# Minimum direct gaps across crystals that contain oxygen

The minimum direct gaps below were calculated for 14 crystals that contain oxygen with PBEsol+U, using SIESTA 5.4.2. Relaxation of the structures was done earlier with PBEsol, not with the method used here. Mean atomic masses come from the formulas, not from the calculations.

\begin{tabular}{lrr}
\hline
crystal & mean atomic mass (u) & minimum direct gap (eV) \\
\hline
BaCaTi2O6 (P4/mmm) & 36.9 & 2.37 \\
ZrHfO4 (Pc) & 55.6 & 4.11 \\
ZrSnO4 (Pc) & 45.7 & 3.04 \\
ScNbO4 (P2\_1) & 33.6 & 2.65 \\
ZrHfTi2O8 (P422) & 41.1 & 3.50 \\
Zr4Zn3SnO12 (Im-3) & 43.6 & 3.46 \\
HfSnPb2O6 (P4/mmm) & 80.8 & 2.38 \\
Hf2TiSiO8 (I-4m2) & 46.7 & 3.97 \\
MgTi2O5 (Cmcm) & 25.0 & 3.37 \\
TiO2 (Pbca) & 26.6 & 2.56 \\
TaAlGe2O6 (Fm-3m) & 44.9 & 1.98 \\
LuNbO4 (P2\_1) & 55.3 & 2.73 \\
TiGe2O6 (C2) & 32.1 & 4.03 \\
Sr2HfTiO6 (P4/mmm) & 49.8 & 2.45 \\
\hline
\end{tabular}

ZrHfO4 has the largest minimum direct gap in the table, 4.11 eV, and TaAlGe2O6 the smallest minimum direct gap, 1.98 eV. There is no clear link between mean atomic mass and minimum direct gap here. With 45.7 u and 44.9 u, ZrSnO4 and TaAlGe2O6 are close in mean atomic mass, while their minimum direct gap is clearly apart (3.04 eV and 1.98 eV).